### The surface energy and mean nearest-neighbour distance of films that contain indium

This table lists the surface energy and mean nearest-neighbour distance of 19 films that contain indium. All values were calculated with PET-OMAD-S+D3(BJ) in UPET.

| crystal | crystal structure | film | surface energy (J/m²) | mean nearest-neighbour distance (Å) |
|---|---|---|---|---|
| AlIn2AsP2(11-20) | P3m1 | 8.2 Å | 0.911 | 2.44 |
| InN(110) | zinc blende | 8.8 Å | 1.822 | 2.11 |
| Ga2In3AsP4(010) | Imm2 | 6.1 Å | 1.015 | 2.44 |
| AlInO3(10-10) | P6_3/mmc | 5.6 Å | 1.306 | 1.89 |
| In5SbP4(11-20) | R3m | 6.4 Å | 0.868 | 2.55 |
| Al2InSb3(11-20) | P3m1 | 6.6 Å | 0.774 | 2.67 |
| In2AsP(11-20) | R3m | 4.2 Å | 0.746 | 2.53 |
| In5SbAs4(11-20) | R3m | 8.7 Å | 0.712 | 2.63 |
| Ga3InN4(010) | Cm | 8.2 Å | 1.988 | 1.92 |
| Al4InP5(11-20) | R3m | 3.9 Å | 1.023 | 2.32 |
| Al2GaInN4(010) | Cm | 6.5 Å | 2.212 | 1.87 |
| ScAlIn2N4(010) | Cm | 3.4 Å | 1.675 | 1.90 |
| AlGaInP3(11-20) | P3m1 | 6.0 Å | 1.122 | 2.36 |
| InAlN2(100) | Pna2_1 | 8.6 Å | 2.134 | 1.89 |
| ScInN2(110) | P4/mmm | 9.1 Å | 1.597 | 2.21 |
| GaInO3(11-20) | R3c | 5.3 Å | 1.553 | 1.96 |
| In2S3(11-20) | R-3 | 6.5 Å | 0.609 | 2.45 |
| SrIn2P2(11-20) | P6_3/mmc | 6.1 Å | 1.134 | 2.59 |
| AlInP2(100) | Pmn2_1 | 4.0 Å | 0.923 | 2.35 |

In this set, Al2GaInN4(010) has the highest surface energy: 2.212 J/m². In2S3(11-20) lies at the other end, with 0.609 J/m². Now compare mean nearest-neighbour distance and surface energy. Crystals with a larger mean nearest-neighbour distance mostly have a lower surface energy. This is a tendency, not a strict rule. Not every pair follows the trend. For SrIn2P2(11-20) the mean nearest-neighbour distance is 2.59 Å and the surface energy is 1.134 J/m². For AlIn2AsP2(11-20) they are 2.44 Å and 0.911 J/m². So SrIn2P2(11-20) has the larger mean nearest-neighbour distance, but its surface energy is higher.